Computed layer spacing and energy above the bulk for a set of sheets that contain boron

For 6 sheets that contain boron, the layer spacing and energy above the bulk were computed with PBE+D3(BJ). The program used was VASP. The table summarises the results.

```
crystal	form	layer spacing (Å)	energy above the bulk (J/m²)
Y2BBr2N	2 layers	9.8799	0.254
BNO2	3 layers	5.5367	0.260
GaB3AsN3	2 layers	6.7679	0.460
Hg3B2O6	2 layers	2.3639	0.470
VGeBC	3 layers	7.3023	0.708
NiBBiN	2 layers	7.8643	0.890
```

Of the crystals in the table, NiBBiN has the highest energy above the bulk, 0.890 J/m², and Y2BBr2N has the lowest, 0.254 J/m². In this table, energy above the bulk and layer spacing show no clear relation to each other.